Crystals of space group Pnma: volume per atom, effective electron mass and density

All values in this table were calculated with rVV10, using the unnamed code. It covers the volume per atom, effective electron mass and density of 8 crystals of space group Pnma.

```
crystal  volume per atom (Å³)  electron mass (mₑ)  density (g/cm³)
BiTeBr                  34.31               0.254             6.72
BiSeBr                  30.72               0.285             6.63
BiSBr                   28.16               0.374             6.31
SnS                     25.89               0.217             4.84
Se2C                    28.12               1.116             3.34
TeH4CN2                 13.70               1.075             2.60
H4SeCN2                 11.80               1.498             2.16
CO2                     14.04               0.753             1.74
```

- As a rule, where the effective electron mass was larger, the density was lower.
- Against the tendency, BiSeBr shows a larger effective electron mass than SnS (0.285 mₑ vs. 0.217 mₑ), while its density is higher (6.63 g/cm³ vs. 4.84 g/cm³).
- Averaged over the 4 crystals that contain carbon, the effective electron mass was 1.111 mₑ. For the rest it was 0.282 mₑ.
- The effective electron mass was largest for H4SeCN2 (1.498 mₑ) and smallest for SnS (0.217 mₑ).
- Down the series BiSBr 0.374 mₑ, BiSeBr 0.285 mₑ, BiTeBr 0.254 mₑ, only one element changed, and the effective electron mass went down with each step.